This table brings together the maximum lasting d-shell moment and maximum instantaneous d-shell moment of 9 crystals that contain oxygen. The numbers come from calculations with PBEsol+DMFT in w2dynamics 1.1.5 on the bands of Quantum ESPRESSO 7.5. The crystal structures were relaxed beforehand with r2SCAN. The DMFT results are for the paramagnetic state at 600 K. The mean atomic mass in the table is not a calculated result but follows directly from each formula.

| crystal | structure | max. lasting moment of a d shell (μB) | max. instantaneous moment of a d shell (μB) | mean atomic mass (u) |
|---|---|---|---|---|
| NiBiO3 | Imma | 0.643 | 1.4 | 63 |
| Rh2WO6 | P4_2/mnm | 0.000 | 1.1 | 54 |
| TiGeO4 | I4_1/a | 0.036 | 1.2 | 31 |
| Sr2ZrRuO6 | I4/m | 1.690 | 2.0 | 46 |
| NiCuO2 | P-4m2 | 1.808 | 1.9 | 39 |
| NbInO4 | P2/c | 0.020 | 1.4 | 45 |
| Sr2RuO4 | I4/mmm | 0.844 | 1.7 | 49 |
| TiGaO3 | R3c | 0.958 | 1.3 | 33 |
| La4Ni3O8 | I4/mmm | 0.485 | 1.1 | 57 |

Sorting the table by maximum lasting d-shell moment shows that the maximum instantaneous d-shell moment mostly increases along with it, in the sense that a larger maximum lasting d-shell moment tends to go with a larger maximum instantaneous d-shell moment. Not every crystal fits, though. La4Ni3O8 has a maximum lasting d-shell moment of 0.485 μB against 0.020 μB for NbInO4, but its maximum instantaneous d-shell moment, at 1.1 μB, is smaller than the 1.4 μB of NbInO4.